We calculated the mean nearest-neighbour distance, effective hole mass and effective electron mass of 11 crystals that contain tin with PBEsol, using the unnamed code, and collected the results in the table below. Unlike the other columns, the mean atomic mass was derived from the formula rather than calculated.

| crystal | structure | mean atomic mass (u) | mean nearest-neighbour distance (Å) | hole mass (mₑ) | electron mass (mₑ) |
|---|---|---|---|---|---|
| Cd2SiSnP4 | I-4 | 62 | 2.36 | 0.29 | 0.11 |
| CeSnO4 | P4/nmm | 54 | 2.26 | 1.32 | 0.29 |
| SrSnO3 | Pnma | 51 | 2.15 | 1.97 | 0.40 |
| SnO2 | rutile | 50 | 2.07 | 1.43 | 0.18 |
| Ge3Sn3N8 | Imm2 | 49 | 2.00 | 0.76 | 0.13 |
| SiGe2Sn3N8 | Cm | 46 | 1.96 | 0.77 | 0.16 |
| Zr4TiSn3O16 | Pmm2 | 43 | 2.05 | 2.08 | 0.59 |
| Si2GeSn3N8 | Cm | 43 | 1.92 | 0.69 | 0.25 |
| Zr2TiSnO8 | Pmma | 40 | 2.03 | 2.12 | 0.93 |
| Si3Sn3N8 | Imm2 | 39 | 1.90 | 0.74 | 0.26 |
| SnC7 | P-43m | 25 | 1.70 | 0.37 | 0.48 |

The calculations placed Cd2SiSnP4 at the top of the range in mean nearest-neighbour distance, with 2.36 Å, and SnC7 at the bottom, with 1.70 Å. Across the table, the mean atomic mass and the mean nearest-neighbour distance mostly increased together. The comparison of Ge3Sn3N8 with Zr4TiSn3O16 ran counter to this: a mean atomic mass of 49 u against 43 u came with a mean nearest-neighbour distance of 2.00 Å against 2.05 Å, so the mean nearest-neighbour distance of Ge3Sn3N8 was smaller.